# Calculated distance to the site's neighbours and density of states near the Fermi level of bismuth-doped crystals

We calculate the distance to the site's neighbours and density of states near the Fermi level of 11 bismuth-doped crystals with rev-vdW-DF2, using VASP, and collect the values in the table below.

```
crystal,crystal structure,defect,mean distance to neighbours (Å),DOS within 0.4 eV of the Fermi level (states/eV per atom)
Pt5Se7S3,P3m1,"Bi-doped, cell of 45 atoms",2.7305,0.28
TaMoTe2Se2,P3m1,"Bi-doped, cell of 24 atoms",2.9504,0.63
NbMoSe4,P-6m2,"Bi-doped, cell of 24 atoms",2.7969,0.65
Ti2SnS6,P-31m,"Bi-doped, cell of 27 atoms",2.6974,0.34
VS2,P6_3mc,"Bi-doped, cell of 24 atoms",2.6173,0.62
TaMoSeS3,P3m1,"Bi-doped, cell of 24 atoms",3.0484,0.30
NbWMo2S8,Pmm2,"Bi-doped, cell of 24 atoms",3.0004,0.25
TaWSeS3,P3m1,"Bi-doped, cell of 36 atoms",2.9558,0.47
PtTe,R-3m,"Bi-doped, cell of 28 atoms",2.7214,0.47
Pt3TeSe4S,Cm,"Bi-doped, cell of 27 atoms",2.7584,0.29
NbWMo2Se8,P-6m2,"Bi-doped, cell of 36 atoms",2.8920,0.39
```

Of all entries, Bi-doped TaMoSeS3 reaches the largest distance to the site's neighbours (3.0484 Å), while Bi-doped VS2 shows the smallest (2.6173 Å). Sorting by distance to the site's neighbours leaves the density of states near the Fermi level without a recognizable pattern.

For Bi-doped Pt5Se7S3 and Bi-doped PtTe, the density of states near the Fermi level differs clearly (0.28 states/eV per atom and 0.47 states/eV per atom), although the distance to the site's neighbours is nearly the same (2.7305 Å and 2.7214 Å). Averaged over the 3 crystals that contain tantalum, the distance to the site's neighbours is 2.9849 Å, compared with 2.7768 Å for the rest.